### Poisson's ratio, minimum direct gap and minimum optical phonon frequency of crystals of space group P3m1

The table lists the Poisson's ratio, minimum direct gap and minimum optical phonon frequency of 14 crystals of space group P3m1, as calculated with PBEsol in the unnamed plane-wave code.

\begin{tabular}{lrrr}
\hline
crystal & Poisson's ratio & minimum direct gap (eV) & min. optical phonon at Γ (cm⁻¹) \\
\hline
Ga5InP6 & 0.2543 & 0.84 & 42.71 \\
Al3GaIn2N6 & 0.2893 & 0.76 & 58.45 \\
MgGeAsN & 0.2930 & 0.99 & 123.63 \\
ScAl5N6 & 0.2985 & 3.02 & 85.95 \\
Zn2TeSe & 0.3037 & 0.47 & 43.96 \\
AlGa2In3N6 & 0.3046 & 0.20 & 51.25 \\
Zn4TeSe2S & 0.3069 & 0.35 & 36.07 \\
AlGaIn4N6 & 0.3158 & 0.25 & 50.63 \\
MgHfN2 & 0.3356 & 3.16 & 141.35 \\
Y3ScGa4In4N12 & 0.3434 & 1.37 & 85.10 \\
ZrCdN2 & 0.3506 & 1.34 & 72.23 \\
MgCd5Te4Se2 & 0.3595 & 0.43 & 17.92 \\
ZnCd5Se3S3 & 0.3607 & 0.56 & 23.39 \\
MgCdHgSe3 & 0.3656 & 0.21 & 23.34 \\
\hline
\end{tabular}

A general tendency is observed for the minimum optical phonon frequency and the minimum direct gap to rise together. The tendency is not followed by AlGa2In3N6 and ZnCd5Se3S3. Although the minimum optical phonon frequency of AlGa2In3N6 is higher (51.25 cm⁻¹ against 23.39 cm⁻¹), its minimum direct gap is smaller than that of ZnCd5Se3S3 (0.20 eV against 0.56 eV). The 5 crystals that contain selenium have a mean minimum direct gap of 0.40 eV, against 1.33 eV for the remaining ones.